### Band gap and lattice parameter a of crystals of space group Pc

Here we list 9 crystals of space group Pc together with their band gap and lattice parameter a. The values are results of LDA calculations that we run in CP2K 2026.2. The mean atomic mass needs no calculation, since the formula fixes it.

| crystal | mean atomic mass (u) | band gap (eV) | a (Å) |
|---|---|---|---|
| Mg2SiGeN4 | 25.67 | 3.62 | 5.056 |
| TiSnS4 | 49.14 | 0.00 | 5.891 |
| Zn2SiGeN4 | 35.94 | 3.07 | 5.067 |
| ZrVSe4 | 76.34 | 0.00 | 6.199 |
| ZnSe2C2 | 49.47 | 0.00 | 5.181 |
| Zn2SiGeAs4 | 66.40 | 0.64 | 6.447 |
| Zn2SiGeP4 | 44.42 | 0.99 | 6.182 |
| In4As3P | 89.38 | 0.00 | 7.343 |
| AlIn3N4 | 53.43 | 0.54 | 5.525 |

We see a steady fall of the band gap in the series Zn2SiGeN4 3.07 eV, Zn2SiGeP4 0.99 eV, Zn2SiGeAs4 0.64 eV, in which one element moves down its group. In most cases, a higher mean atomic mass goes together with a smaller band gap.

One departure is seen for Zn2SiGeAs4, whose mean atomic mass of 66.40 u is higher than the 49.14 u of TiSnS4, while its band gap of 0.64 eV is larger than the 0.00 eV of TiSnS4. Averaging the band gap gives 2.41 eV over the 3 crystals that contain nitrogen and 0.27 eV over the others.